# Calculated gap between filled and empty levels, change in volume per atom, distance to the site's neighbours and maximum atomic spin moment of point defects in crystals that contain silver

This table holds calculated gap between filled and empty levels, change in volume per atom, distance to the site's neighbours and maximum atomic spin moment for 8 point defects in crystals that contain silver. The calculations used r2SCAN and were run in the unnamed plane-wave code.

```
crystal     crystal structure                      defect  gap between filled and empty levels (eV)  change in volume (%)  mean distance to neighbours (Å)  max. spin moment of an atom (μB)
Cu2AgPS4                I-42m  Mn-doped, cell of 32 atoms                                      0.22                   1.1                           2.3414                               3.8
In5AgSe4S4              P-42m   N-doped, cell of 28 atoms                                      0.37                  −2.4                           2.1344                               0.7
AlAgO2                   R-3m   P-doped, cell of 52 atoms                                      0.00                   2.9                           2.3358                               0.4
Ag3SeNO3                  R3c   P-doped, cell of 32 atoms                                      0.00                  −2.5                           1.5758                               0.2
AgGaS2                  I-42d  As-doped, cell of 32 atoms                                      0.46                   0.8                           2.4823                               0.2
AlAgTe2                 I-42d  As-doped, cell of 32 atoms                                      0.02                  −1.5                           2.5009                               0.2
GaAgO2                   R-3m  Pb-doped, cell of 28 atoms                                      0.00                   2.3                           2.3235                               0.1
Cs4AgAu3O4               Fmm2  Pb-doped, cell of 36 atoms                                      0.59                   2.4                           2.2136                               0.0
```

The gap between filled and empty levels does not follow the distance to the site's neighbours in any clear way in these data. With 2.4823 Å and 2.5009 Å, the distances to the site's neighbours of As-doped AgGaS2 and As-doped AlAgTe2 nearly match. Their gaps between filled and empty levels, 0.46 eV and 0.02 eV, do not. Mean gap between filled and empty levels: 0.35 eV for the 3 crystals that contain sulfur, 0.12 eV for the rest.